Listed below are the density of states near the Fermi level and work function of 12 films that contain niobium. The numbers come from calculations with PBEsol as the method and GPAW 26.7.0 as the code.

| crystal | crystal structure | film | DOS within 0.2 eV of the Fermi level (states/eV per atom) | work function (eV) |
|---|---|---|---|---|
| Nb2W5(001) | C2/m | 5.2 Å | 1.09 | 4.11 |
| Zr2Ti2NbN5(010) | Immm | 6.6 Å | 0.37 | 2.64 |
| Nb2C(100) | – | 11 Å, Nb at the surface | 0.73 | 3.37 |
| TiNbSi2(010) | Immm | 8.9 Å | 0.65 | 3.87 |
| Ta2NbC3(001) | Immm | 9.4 Å | 0.41 | 4.12 |
| NbMoN2(11-20) | P-6m2 | 8.8 Å | 0.38 | 4.18 |
| NbSiC2(11-20) | R3m | 4.8 Å | 0.27 | 4.34 |
| Zr2NbN3(10-10) | P-3m1 | 8.3 Å | 0.56 | 3.75 |
| NbGaSi2(001) | P2_1 | 10.0 Å | 0.41 | 4.41 |
| Nb2GaRh(110) | Pmmm | 4.6 Å | 1.15 | 4.70 |
| TiNbRu2(110) | P4/mmm | 4.3 Å | 0.85 | 4.43 |
| NbPS(001) | Immm | 17.8 Å | 0.43 | 5.09 |

The density of states near the Fermi level and the work function show no clear relation in this table.